## Surface energy and mean nearest-neighbour distance of films with (001) faces

Calculations with CHGNet 0.3.0 in the chgnet package give the surface energy and mean nearest-neighbour distance for the 9 films with (001) faces in the table below.

| crystal | crystal structure | film | surface energy (J/m²) | mean nearest-neighbour distance (Å) |
|---|---|---|---|---|
| Rh3Te4(001) | C2/m | 17.8 Å | 0.49 | 2.62 |
| CsCl(001) | rock salt | 14.2 Å | 0.07 | 3.50 |
| In(001) | I4/mmm | 9.1 Å | 0.11 | 3.17 |
| HfO2(001) | rutile | 4.8 Å | 1.91 | 2.00 |
| Si(001) | I4_1/amd | 6.6 Å | 0.41 | 2.43 |
| PbS(001) | rock salt | 18.1 Å | 0.10 | 2.90 |
| ZrPt(001) | Cmcm | 10.7 Å | 1.05 | 2.74 |
| PbF2(001) | Pnma | 15.7 Å | 0.16 | 2.42 |
| Al12Mo(001) | Im-3 | 3.8 Å | 0.90 | 2.72 |

The mean nearest-neighbour distance is largest for CsCl(001), at 3.50 Å, and smallest for HfO2(001), at 2.00 Å. Crystals with a higher surface energy mostly have a smaller mean nearest-neighbour distance. One exception: ZrPt(001) has a higher surface energy than PbF2(001) (1.05 J/m² against 0.16 J/m²), while its mean nearest-neighbour distance is larger (2.74 Å against 2.42 Å). Compare also Al12Mo(001) with Si(001): with 0.90 J/m² against 0.41 J/m², the surface energy of Al12Mo(001) is higher, and still the mean nearest-neighbour distance of Al12Mo(001) is larger, at 2.72 Å against 2.43 Å for Si(001).